For 19 crystals that contain manganese, the elastic constant C12, formation energy and transverse speed of sound were calculated with PET-OMat-S using UPET, and the results are given below.

```
crystal	structure	C12 (GPa)	formation energy (eV/atom)	transverse speed of sound (km/s)
MnFeCo6Si8	R3	133.76	-0.57	4.2
MnFe2PdPt2	P4/mmm	71.20	-0.21	2.3
Mn2NiPdSb2	R3m	79.43	-0.24	2.3
MnFe2Ni5Pd4	P4mm	80.45	-0.09	2.9
MnCdTe2	P-3m1	38.39	-0.18	1.3
MnAlNiPd	P4mm	117.01	-0.45	2.5
Mn3Ga	Pm-3n	94.08	-0.05	3.5
MnFeP	P-62m	91.54	-0.60	3.8
MnCrSbP	P3m1	28.12	-0.13	2.4
Mg2Mn6CN	P4/mmm	50.50	-0.13	3.2
TiMn2Ga5	I4/mmm	75.87	-0.25	2.9
VMn	CsCl type	111.83	-0.31	3.9
LaMnRuSi2	I-4m2	81.03	-0.72	3.2
MnAl2Si	P6_3/mmc	161.17	-0.28	3.7
Mn2Cu2AsP	P4mm	53.73	-0.11	2.3
Mn2NiPd	P4/mmm	79.21	-0.12	2.4
Mn5Sn3	P6_3/mcm	48.09	0.17	2.0
MnCr2Fe	P4/mmm	121.59	0.10	3.1
MnInGe	P4/nmm	41.64	0.00	2.3
```

As a tendency, the transverse speed of sound increases with the elastic constant C12, so crystals with a higher elastic constant C12 mostly show a higher transverse speed of sound. Mn2NiPdSb2 and Mg2Mn6CN break the pattern. The elastic constant C12 is 79.43 GPa for Mn2NiPdSb2 and 50.50 GPa for Mg2Mn6CN, yet the transverse speed of sound of Mn2NiPdSb2, 2.3 km/s, is lower than the 3.2 km/s of Mg2Mn6CN.

MnAlNiPd and LaMnRuSi2 form another exception: MnAlNiPd has the higher elastic constant C12 (117.01 GPa against 81.03 GPa), but its transverse speed of sound of 2.5 km/s is lower than the 3.2 km/s of LaMnRuSi2. Taking the 3 crystals that contain silicon separately, their mean transverse speed of sound is 3.7 km/s, compared with 2.7 km/s for the remaining crystals. The transverse speed of sound of MnFeCo6Si8, 4.2 km/s, is the highest value in the table, and that of MnCdTe2, 1.3 km/s, is the lowest.